## Calculated mean nearest-neighbour distance and surface energy of films that contain carbon

Below are 18 films that contain carbon. For each one, UPET calculations at the PET-MAD-S 1.6 level give the mean nearest-neighbour distance and surface energy shown.

```
crystal	crystal structure	film	mean nearest-neighbour distance (Å)	surface energy (J/m²)
Hf2TiNbC4(010)	C2/m	4.8 Å	2.183	3.90
TiWC(11-20)	P3m1	4.5 Å	2.045	3.60
Ta2NbC3(001)	Immm	14.1 Å	2.186	3.59
TaNb2C3(001)	Immm	4.8 Å	2.178	3.49
Ta3CN2(010)	Amm2	4.5 Å	1.996	3.49
Mo2C(11-20)	P-3m1	4.6 Å	2.056	3.08
ZrHfMo2C4(010)	C2/m	6.3 Å	2.063	2.88
TiTaAlC(11-20)	P6_3mc	4.6 Å	2.216	2.83
Zr4CN(010)	Cmmm	7.7 Å	2.248	2.16
LaB5C(110)	P4mm	8.8 Å	1.820	2.12
Nb3CN2(001)	Immm	14.1 Å	2.156	2.00
NbSiC2(11-20)	P6_3mc	4.8 Å	1.869	1.97
TiNbC2(110)	P4/mmm	4.4 Å	2.127	1.95
NbGaC2(11-20)	P-3m1	5.3 Å	2.002	1.88
HfC(001)	rock salt	9.3 Å	2.262	1.82
Ti2CN(110)	P4/mmm	4.2 Å	2.066	1.80
Al2CS(11-20)	R3m	6.8 Å	1.953	1.14
GePb3C2(11-20)	P3m1	7.8 Å	2.304	0.67
```

If you sort by surface energy, the mean nearest-neighbour distances come out with no clear pattern. The mean nearest-neighbour distance is largest for GePb3C2(11-20), at 2.304 Å, and smallest for LaB5C(110), at 1.820 Å.